Worked example with crystals of space group P4/mmm: effective electron mass and minimum direct gap

In this example, CP2K and PBEsol were used to calculate the effective electron mass and minimum direct gap for 10 crystals of space group P4/mmm, and the results are collected in the table below. One detail to keep in mind is that the crystal structures were relaxed with PBE before these calculations were made. Only the mean atomic mass is not calculated here. It is simply derived from the formula of each crystal.

| crystal | electron mass (mₑ) | minimum direct gap (eV) | mean atomic mass (u) |
|---|---|---|---|
| LuYAl2O6 | 0.442 | 3.5 | 41.4 |
| BaCaZr2O6 | 0.474 | 3.5 | 45.6 |
| LaYAl2O6 | 0.438 | 3.3 | 37.8 |
| ZrTiPb2O6 | 0.261 | 2.1 | 64.9 |
| Sr3HfTi2O9 | 0.612 | 2.1 | 45.4 |
| LaTi2AgO6 | 0.594 | 2.0 | 43.9 |
| LaHf2AgO6 | 0.402 | 1.7 | 70.0 |
| Sr2TaAlO6 | 0.417 | 1.7 | 47.9 |
| SrCaSn2O6 | 0.167 | 1.0 | 46.1 |
| BaSn3Pb2O9 | 0.178 | 0.9 | 70.1 |

A quick scan shows that the effective electron mass ranges from 0.167 mₑ for SrCaSn2O6 up to 0.612 mₑ for Sr3HfTi2O9. Next, compare mean atomic mass and effective electron mass. In this table, a higher mean atomic mass usually goes along with a smaller effective electron mass. Looking closely, Sr3HfTi2O9 and LaYAl2O6 do not fit the pattern. The mean atomic mass is 45.4 u for Sr3HfTi2O9 and 37.8 u for LaYAl2O6, while the effective electron mass is 0.612 mₑ for Sr3HfTi2O9 and 0.438 mₑ for LaYAl2O6, so the effective electron mass of Sr3HfTi2O9 is larger.